The values of band gaps shown here for 13 crystals that contain hafnium come from PBE calculations carried out in PySCF 2.15.1. The geometries used here come from an earlier relaxation with PBEsol. The mean atomic mass is not a calculated result. It follows directly from the chemical formula.

```
crystal             mean atomic mass (u)  band gap (eV)
HfPtSi (Pnma)                        134           0.00
ZrHf2CN2 (P3m1)                       81           0.00
HfIn (Pnma)                          147           0.00
HfW (CsCl type)                      181           0.00
Zr3HfS8 (P-43m)                       59           0.90
SrHf2PbS6 (Amm2)                      84           1.06
HfTiGe2O6 (P4/mmm)                    47           1.24
HfPbO3 (P4mm)                         87           2.24
Ba2HfTiO6 (Amm2)                      60           2.72
SrHf2PbO6 (Amm2)                      75           3.45
Sr2ZrHfO6 (I4/m)                      54           3.94
BaSrHfSnO6 (F-43m)                    62           4.06
Zr3HfO8 (P-42m)                       48           4.13
```

Averaged over the 7 entries that contain oxygen, the band gap comes to 3.11 eV, against 0.33 eV for the remaining crystals. A larger band gap tends to go with a lower mean atomic mass, although not in every case. Comparing BaSrHfSnO6 and HfTiGe2O6 shows an exception. The band gap is larger for BaSrHfSnO6 (4.06 eV) than for HfTiGe2O6 (1.24 eV). The mean atomic mass, however, is higher for BaSrHfSnO6 (62 u) than for HfTiGe2O6 (47 u). The band gaps here come from PBE, which usually gives smaller values than experiment. It should be kept in mind that this sort of calculation does not establish whether the crystals can be made, and some are purely hypothetical.